Computed formation energy, elastic constant C12, Young's modulus and minimum optical phonon frequency of crystals that contain cadmium

This table gives the formation energy, elastic constant C12, Young's modulus and minimum optical phonon frequency of 14 crystals that contain cadmium. Every value was computed with PBEsol using VASP.

| crystal | structure | formation energy (eV/atom) | C12 (GPa) | Young's modulus (GPa) | min. optical phonon at Γ (cm⁻¹) |
|---|---|---|---|---|---|
| Zn2CdSe3 | I-4m2 | −0.6183 | 31.52 | 60.6 | 47.67 |
| Zn3CdO4 | P-43m | −1.3433 | 122.82 | 87.0 | 95.50 |
| Mg4CdSe3S2 | I-4m2 | −1.1533 | 33.08 | 43.7 | 41.40 |
| Cd3TeSe2 | P-3m1 | −0.3860 | 47.54 | 71.3 | 42.95 |
| Mg3Cd | Cu3Au type | −0.0697 | 36.00 | 45.3 | 117.91 |
| Cd4TeS3 | P-4m2 | −0.5340 | 35.16 | 43.6 | 31.95 |
| HgCdTe2 | P3m1 | −0.2530 | 35.29 | 36.3 | 21.18 |
| Cd2SiSnP4 | I-4 | −0.1407 | 55.97 | 88.9 | 59.15 |
| Cd5HgTe6 | P3m1 | −0.3322 | 34.96 | 37.1 | 15.40 |
| CdPbO3 | R-3 | −1.0318 | 126.35 | 103.9 | 86.79 |
| Ca2CdSe2F2 | P-4m2 | −2.3997 | 26.09 | 75.6 | 60.71 |
| Ga2Cd3O6 | R3m | −1.3398 | 124.91 | 50.9 | 24.55 |
| ZnCd2Te2Se | I-4m2 | −0.4343 | 26.78 | 46.1 | 38.09 |
| Na2Cd3Te4 | P-43m | −0.4940 | 23.92 | 22.8 | 38.27 |

Among all entries, Mg3Cd shows the highest minimum optical phonon frequency (117.91 cm⁻¹) and Cd5HgTe6 the lowest (15.40 cm⁻¹). In general, a higher minimum optical phonon frequency goes with a higher Young's modulus in this table. For Mg3Cd (minimum optical phonon frequency 117.91 cm⁻¹, Young's modulus 45.3 GPa) and Cd3TeSe2 (minimum optical phonon frequency 42.95 cm⁻¹, Young's modulus 71.3 GPa), the tendency fails: the higher minimum optical phonon frequency belongs to Mg3Cd, yet its Young's modulus is lower. Calculations like these say nothing about whether all the crystals can be made. Some of them exist only on paper.